Volume per atom and density of states near the Fermi level in a set of crystals of two elements

For 6 crystals of two elements we calculated the volume per atom and density of states near the Fermi level with r2SCAN+SOC, using the unnamed plane-wave code, and the results are collected in the following table. The mean atomic mass simply follows from each formula and does not come from the calculations.

| crystal | volume per atom (Å³) | DOS within 0.2 eV of the Fermi level (states/eV per atom) | mean atomic mass (u) |
|---|---|---|---|
| Ni3Ge (P6_3/mmc) | 11.03 | 0.6 | 62.18 |
| Mo3N (P6_322) | 13.13 | 0.6 | 75.46 |
| Mo2P3 (P-6m2) | 15.58 | 0.2 | 56.96 |
| ZrPt8 (I4/mmm) | 15.71 | 0.9 | 183.54 |
| Ti2W (Cmcm) | 16.47 | 1.2 | 93.19 |
| AlAg5 (P-62m) | 16.83 | 0.3 | 94.39 |

The largest volume per atom belongs to AlAg5 (16.83 Å³). The smallest volume per atom belongs to Ni3Ge (11.03 Å³). On the whole, the volume per atom goes up with the mean atomic mass: where the mean atomic mass is higher, the volume per atom tends to be larger too. Ni3Ge and Mo2P3 go against this. Although Ni3Ge has the higher mean atomic mass of the two, 62.18 u against 56.96 u, its volume per atom is smaller, 11.03 Å³ against 15.58 Å³.